Calculated minimum optical phonon frequency, volume per atom and maximum zone-centre phonon frequency without LO shift for crystals that contain tantalum

This page lists the minimum optical phonon frequency, volume per atom and maximum zone-centre phonon frequency without LO shift of 6 crystals that contain tantalum. I calculated all values with LDA in SIESTA.

```
crystal,min. optical phonon at Γ (cm⁻¹),volume per atom (Å³),"max. phonon at Γ, no LO shift (cm⁻¹)"
TaAl3 (I4/mmm),162,15.14,371.82
Ta2RuW (P4/mmm),101,15.66,214.17
TaNbC (P-3m1),64,13.44,660.99
TaAlPb2O6 (P4/mmm),60,11.84,763.59
TaVS5 (I4mm),-61,30.25,538.99
K2TaBiO6 (P4/mmm),-74,13.47,748.12
```

Volume per atom ranges from 11.84 Å³ for TaAlPb2O6 up to 30.25 Å³ for TaVS5. On the whole, maximum zone-centre phonon frequency without LO shift falls as volume per atom rises in this table, with some exceptions. One case against the trend: for TaVS5 the volume per atom is 30.25 Å³ and the maximum zone-centre phonon frequency without LO shift is 538.99 cm⁻¹, for TaAl3 the volume per atom is 15.14 Å³ and the maximum zone-centre phonon frequency without LO shift is 371.82 cm⁻¹. The larger volume per atom here comes with the higher maximum zone-centre phonon frequency without LO shift. I expect the densities here to be slightly high, since LDA usually gives volumes a little below the measured ones. If you see a negative frequency in this table, read it as imaginary. It tells us that the structure is not stable in the form I computed.